Calculated transverse speed of sound, Young's modulus and band gap of crystals that contain sulfur

We calculated the transverse speed of sound, Young's modulus and band gap of 11 crystals that contain sulfur using PBEsol as implemented in SIESTA, and the results are collected in the following table.

```json
[
  {"crystal": "GeS2", "structure": "I-42d", "transverse speed of sound (km/s)": 2.1, "Young's modulus (GPa)": 35, "band gap (eV)": 2.1},
  {"crystal": "ZnCd3S4", "structure": "P-43m", "transverse speed of sound (km/s)": 2.1, "Young's modulus (GPa)": 56, "band gap (eV)": 1.4},
  {"crystal": "Ga2CS", "structure": "P3m1", "transverse speed of sound (km/s)": 3.4, "Young's modulus (GPa)": 138, "band gap (eV)": 1.1},
  {"crystal": "ZnInCdCuS4", "structure": "I-4", "transverse speed of sound (km/s)": 2.3, "Young's modulus (GPa)": 65, "band gap (eV)": 0.7},
  {"crystal": "Y2ZnS4", "structure": "spinel", "transverse speed of sound (km/s)": 2.6, "Young's modulus (GPa)": 71, "band gap (eV)": 0.5},
  {"crystal": "HgS", "structure": "zinc blende", "transverse speed of sound (km/s)": 1.3, "Young's modulus (GPa)": 35, "band gap (eV)": 0.0},
  {"crystal": "PdS", "structure": "P4_2/mmc", "transverse speed of sound (km/s)": 1.5, "Young's modulus (GPa)": 41, "band gap (eV)": 0.0},
  {"crystal": "Zn2NiCuS8", "structure": "P-1", "transverse speed of sound (km/s)": 3.2, "Young's modulus (GPa)": 122, "band gap (eV)": 0.0},
  {"crystal": "CdHgSeS", "structure": "P3m1", "transverse speed of sound (km/s)": 1.4, "Young's modulus (GPa)": 36, "band gap (eV)": 0.0},
  {"crystal": "HfTiSn2S8", "structure": "C2/m", "transverse speed of sound (km/s)": 2.4, "Young's modulus (GPa)": 66, "band gap (eV)": 0.0},
  {"crystal": "Hg2SnS3", "structure": "P-3m1", "transverse speed of sound (km/s)": 1.9, "Young's modulus (GPa)": 78, "band gap (eV)": 0.0}
]
```

The Young's modulus and the transverse speed of sound tend to increase together, so that crystals whose Young's modulus is higher mostly show a higher transverse speed of sound. This trend does not hold for every pair, however. Of Hg2SnS3 and ZnInCdCuS4, Hg2SnS3 has the higher Young's modulus (78 GPa against 65 GPa), yet its transverse speed of sound (1.9 km/s) is lower than that of ZnInCdCuS4 (2.3 km/s).